The mean nearest-neighbour distance and formation energy of the 8 crystals that contain boron in the following table are calculated values, obtained with r2SCAN+D3(BJ) as implemented in VASP 6.6.1.

| crystal | structure | mean nearest-neighbour distance (Å) | formation energy (eV/atom) |
|---|---|---|---|
| GaB5N6 | P-62m | 1.49 | −1.0919 |
| AlB3N4 | C2/m | 1.49 | −1.0638 |
| Al2B2PN3 | Fmm2 | 1.74 | −0.7025 |
| Al3B3SbN5 | Cm | 1.64 | −0.6274 |
| GaBN2 | Pmm2 | 1.55 | −0.5658 |
| ScAl2B3N6 | P-6m2 | 1.71 | −0.2036 |
| ScB7P8 | Pmm2 | 1.88 | 0.0422 |
| AlB7Sb8 | Pmm2 | 2.18 | 0.8777 |

At one end of the range stands AlB7Sb8, whose formation energy of 0.8777 eV/atom is the highest in the table, and at the other end GaB5N6, with −1.0919 eV/atom. The formation energy and the mean nearest-neighbour distance tend to rise together: where the formation energy is higher, the mean nearest-neighbour distance is mostly larger too. The tendency does not hold for every pair. GaBN2 has the higher formation energy (−0.5658 eV/atom against −0.7025 eV/atom for Al2B2PN3), yet its mean nearest-neighbour distance of 1.55 Å is smaller than that of Al2B2PN3, at 1.74 Å.